## Calculated band gap and refractive index for crystals that contain nitrogen

This table reports the band gap and refractive index of 8 crystals that contain nitrogen, calculated with LDA using Quantum ESPRESSO. Prior to computing the properties, each structure was relaxed with PBEsol.

| crystal | structure | band gap (eV) | long-wavelength refractive index |
|---|---|---|---|
| ScGaInN3 | Imm2 | 1.096 | 2.64 |
| Li9PN2 | R-3m | 0.971 | 2.41 |
| CaBe2N2 | P-3m1 | 1.827 | 2.39 |
| Si5GeN8 | F-43m | 3.396 | 2.34 |
| Si3N4 | Fd-3m | 3.264 | 2.30 |
| AlN | rock salt | 4.472 | 2.25 |
| MgBe2N2 | P-3m1 | 4.074 | 2.16 |
| CsN3 | P4/mmm | 3.600 | 1.65 |

At the upper end of the range of band gap lies AlN with 4.472 eV, and at the lower end Li9PN2 with 0.971 eV. Crystals with a larger band gap tend to have a lower refractive index. An exception is AlN: its band gap (4.472 eV) is larger than that of CsN3 (3.600 eV), yet its refractive index, 2.25, is higher than that of CsN3 (1.65).